**Calculated gap between filled and empty levels and maximum atomic spin moment for point defects in crystals that contain phosphorus**

Below are gap between filled and empty levels and maximum atomic spin moment for 9 point defects in crystals that contain phosphorus. Every value is a calculated result. The calculations used HSE06@PBE and were run in GPAW. The structures used here come from a prior relaxation with r2SCAN.

| crystal | crystal structure | defect | gap between filled and empty levels (eV) | max. spin moment of an atom (μB) |
|---|---|---|---|---|
| MoPO5 | P4/n | 10% N | 2.02 | 0.781 |
| BPO4 | I-4 | P interstitial, cell of 31 atoms | 2.58 | 0.313 |
| Y2PF3 | Cmmm | Si-doped, cell of 24 atoms | 1.49 | 0.207 |
| Al5AsP4 | I-4 | Al-on-As antisite, cell of 40 atoms | 0.66 | 0.197 |
| Al3BAs2P2 | P3m1 | As vacancy (next to 1 Al and 3 B), cell of 31 atoms | 0.85 | 0.179 |
| B6PN5 | R3 | O-doped, cell of 48 atoms | 1.94 | 0.164 |
| Al4AsP3 | Amm2 | P vacancy (site 2 of 2), cell of 31 atoms | 0.49 | 0.074 |
| Ba2TlPCl2 | P-6m2 | Tl-on-Ba antisite, cell of 24 atoms | 0.52 | 0.059 |
| B12AsP | R3m | B vacancy (site 3 of 4), cell of 55 atoms | 0.92 | 0.056 |

In this table, a larger gap between filled and empty levels tends to go with a larger maximum atomic spin moment. The tendency has exceptions. Compare O-doped B6PN5 with the Al-on-As antisite in Al5AsP4. The gap between filled and empty levels is 1.94 eV for O-doped B6PN5 and 0.66 eV for the Al-on-As antisite in Al5AsP4, so it is larger for O-doped B6PN5. The maximum atomic spin moment is 0.164 μB for O-doped B6PN5 and 0.197 μB for the Al-on-As antisite in Al5AsP4, which is smaller for O-doped B6PN5. Another exception is the B vacancy in B12AsP compared with the P vacancy in Al4AsP3. The B vacancy in B12AsP has the larger gap between filled and empty levels, at 0.92 eV against 0.49 eV. Its maximum atomic spin moment is nonetheless smaller, at 0.056 μB against 0.074 μB. For the P interstitial in BPO4, the gap between filled and empty levels is 2.58 eV. No other crystal in the table reaches this value. At the other end, the P vacancy in Al4AsP3 has the smallest gap between filled and empty levels, 0.49 eV. The 4 crystals that contain arsenic have a mean gap between filled and empty levels of 0.73 eV. The other crystals have a mean gap between filled and empty levels of 1.71 eV.